**Minimum direct gaps of crystals that contain zinc**

Calculation setup: HSE06, code VASP. The table gives minimum direct gaps for 10 crystals that contain zinc. Before these calculations, all crystal structures were relaxed with PBE. The mean atomic mass is not a calculated result. It follows directly from the formula.

```
crystal,structure,minimum direct gap (eV),mean atomic mass (u)
MgZn2O3,P6_3mc,3.00,33.84
ZnSnO3,R3c,2.68,46.42
Sr2ZnP2,Ibam,1.75,60.51
Zn5CdSe3S3,P3m1,2.23,64.37
Zn3CdSe2S2,P3m1,2.27,66.33
Zn3Te2Se,P3m1,1.50,88.39
ZnHgSe2,R3m,0.66,105.98
MgZn2HgTe4,P-4m2,1.45,108.26
ZnCd2Te3,I-4m2,1.53,112.17
ZnCdHg3Te4Se,Cm,0.37,136.89
```

The minimum direct gap of MgZn2O3 is the largest in the set (3.00 eV), and that of ZnCdHg3Te4Se is the smallest (0.37 eV). Crystals with a higher mean atomic mass tend to have a smaller minimum direct gap, though not without exceptions.

Zn3CdSe2S2 and Sr2ZnP2 do not fit the tendency. The mean atomic mass of Zn3CdSe2S2 is higher (66.33 u against 60.51 u), while its minimum direct gap is larger (2.27 eV against 1.75 eV). ZnCd2Te3 and ZnHgSe2 are another exception: ZnCd2Te3 has the higher mean atomic mass (112.17 u against 105.98 u), yet its minimum direct gap is larger (1.53 eV against 0.66 eV). Splitting the table, the 3 crystals that contain mercury average 0.83 eV in minimum direct gap, against 2.14 eV for all others.

Calculations of this kind don't show whether all of these crystals can be made. Some of them exist only on paper.